Net spin moment per atom and band gap on the k-point mesh of crystals that contain cobalt: calculated values

For 11 crystals that contain cobalt, the net spin moment per atom and band gap on the k-point mesh were calculated with r2SCAN, using VASP 6.6.1, and are listed below. Before these calculations, all structures had been relaxed with PBE+U. A gap below 0.1 eV counts as zero. The column of mean atomic mass is derived from the formula alone.

| crystal | structure | net moment per atom (μB) | gap on the k-point mesh (eV) | mean atomic mass (u) |
|---|---|---|---|---|
| FeCo2WO6 | P1 | 1.00 | 0.00 | 45 |
| SrMn2CoO6 | C2/m | 0.70 | 0.00 | 35 |
| CsCoF3 | C2 | 0.60 | 1.42 | 50 |
| NbCoF6 | P4_2/mcm | 0.50 | 0.36 | 33 |
| SrCoF4 | I4/mcm | 0.50 | 1.79 | 37 |
| CoHg4O5 | C2/m | 0.30 | 0.00 | 94 |
| Li2CoAg4O4 | P4_2/nmc | 0.29 | 0.00 | 52 |
| CoAg2F5 | C2/c | 0.00 | 0.54 | 46 |
| K3MgCo2F9 | P4/mmm | 0.00 | 0.82 | 29 |
| GaCdCoO4 | Pnma | 0.00 | 1.47 | 44 |
| La3Co2O7 | Cmcm | 0.00 | 0.00 | 54 |

Within this table, knowing the net spin moment per atom of a crystal does not indicate its band gap on the k-point mesh.